The table below lists the outward shift of the neighbours, maximum shift of a host atom, defect formation energy and density of states near the Fermi level of 8 point defects in crystals that contain iridium, all calculated with PBEsol in GPAW.

| crystal | crystal structure | defect | mean outward shift of neighbours (Å) | max. shift of a host atom (Å) | defect formation energy (eV) | DOS within 0.4 eV of the Fermi level (states/eV per atom) |
|---|---|---|---|---|---|---|
| CuIr | P4/mmm | Cu vacancy, cell of 31 atoms | -0.04 | 0.0 | 1.65 | 1.37 |
| CaIr2 | cubic Laves | Ca vacancy, cell of 23 atoms | -0.09 | 0.1 | 3.94 | 0.93 |
| Nb3Ir | Pm-3n | Nb vacancy, cell of 31 atoms | -0.03 | 0.2 | 2.69 | 0.80 |
| Cu7Ir | P4/mmm | Cu vacancy (site 3 of 4), cell of 31 atoms | -0.03 | 0.0 | 1.55 | 0.63 |
| Al4CoIr | P4/mmm | Ir vacancy, cell of 23 atoms | -0.04 | 0.1 | 2.89 | 0.43 |
| Al3Cu3Ir2 | P3m1 | Ir vacancy (next to 6 Al and 5 Cu), cell of 31 atoms | 0.03 | 0.3 | 1.68 | 0.37 |
| Li2InIr | F-43m | In-on-Li antisite (next to 4 Ir and 4 Li), cell of 32 atoms | 0.02 | 0.1 | -0.55 | 0.34 |
| LiGa2Ir | I4/mmm | Ir-on-Li antisite, +1.5% biaxial strain in the (001) plane, cell of 32 atoms | -0.01 | 0.1 | 0.31 | 0.32 |

On the whole, the outward shift of the neighbours was smaller where the defect formation energy was higher, although the tendency was not strict. The Nb vacancy in Nb3Ir did not follow this tendency. Its defect formation energy was higher than that of the Cu vacancy in CuIr (2.69 eV against 1.65 eV), yet its outward shift of the neighbours was larger, at -0.03 Å against -0.04 Å. We considered neutral defects only, and their energies assumed that atoms were exchanged with the pure elements.